The table below lists the density and volume per atom of 15 crystals of four elements, as calculated with r2SCAN in VASP. No calculation is needed for the mean atomic mass, since it follows from the formula alone.

```
crystal              mean atomic mass (u)  density (g/cm³)  volume per atom (Å³)
MgZnCo2F10 (C2)                        28            3.944                11.954
ZrTi3Nb2N6 (P4/mmm)                    42            6.699                10.424
ZrTi6PtSi8 (Pm)                        50            5.467                15.152
ZrCo6Si3Ge3 (P-6m2)                    57            7.709                12.377
Cd4IN6Cl (C2)                          58            6.533                14.743
AlSbAsP (Cm)                           64            4.251                24.865
ZnCu2GeSe4 (I-42m)                     73            5.536                21.784
Hf2VCN2 (P3m1)                         75           11.397                10.878
TaWMoN3 (R3)                           84           13.381                10.398
CdHgAs2P2 (C2)                         87            6.040                24.047
ZnCd2Te2Se (Imm2)                     104            5.619                30.752
Ba6LiBiN2 (P-6m2)                     107            4.845                36.598
MgAg2SnTe4 (I-4)                      109            5.372                33.584
ZrHfTaSi (Pm)                         120           10.359                19.186
Cs2AuPI6 (P4/mmm)                     126            5.346                38.986
```

For most pairs of crystals in the table, the one whose mean atomic mass is higher also has the larger volume per atom. A counterexample appears with TaWMoN3 and ZrTi6PtSi8: with 84 u against 50 u, TaWMoN3 has the higher mean atomic mass, and still its volume per atom is smaller, at 10.398 Å³ compared with 15.152 Å³.